### Mean nearest-neighbour distance and band gap of crystals with the zinc-blende structure

For this part of the report, 11 crystals with the zinc-blende structure were calculated with optB88-vdW in SIESTA, and their mean nearest-neighbour distance and band gap are given in the table. The column with the mean atomic mass was added from the formulas and was not an output of the calculations.

| crystal | mean nearest-neighbour distance (Å) | band gap (eV) | mean atomic mass (u) |
|---|---|---|---|
| BN | 1.58 | 4.73 | 12.4 |
| MgS | 2.48 | 3.43 | 28.2 |
| BeS | 2.11 | 3.24 | 20.5 |
| BeSe | 2.24 | 3.24 | 44.0 |
| ZnS | 2.37 | 2.10 | 48.7 |
| AlP | 2.40 | 1.72 | 29.0 |
| ZnSe | 2.50 | 1.14 | 72.2 |
| ZnO | 1.99 | 0.91 | 40.7 |
| PbO | 2.46 | 0.53 | 111.6 |
| InN | 2.20 | 0.00 | 64.4 |
| InSb | 2.88 | 0.00 | 118.3 |

For ZnO 0.91 eV, ZnS 2.10 eV, ZnSe 1.14 eV, where one element was exchanged for the one below it in its group, the band gap showed no steady trend. When the crystals were compared, those with a higher mean atomic mass mostly had a smaller band gap. An exception to this was BeSe: its mean atomic mass (44.0 u) was higher than that of AlP (29.0 u), but its band gap (3.24 eV) was larger than that of AlP (1.72 eV). For the 3 crystals that contain sulfur, the mean band gap came to 2.92 eV, compared with 1.53 eV for all the others.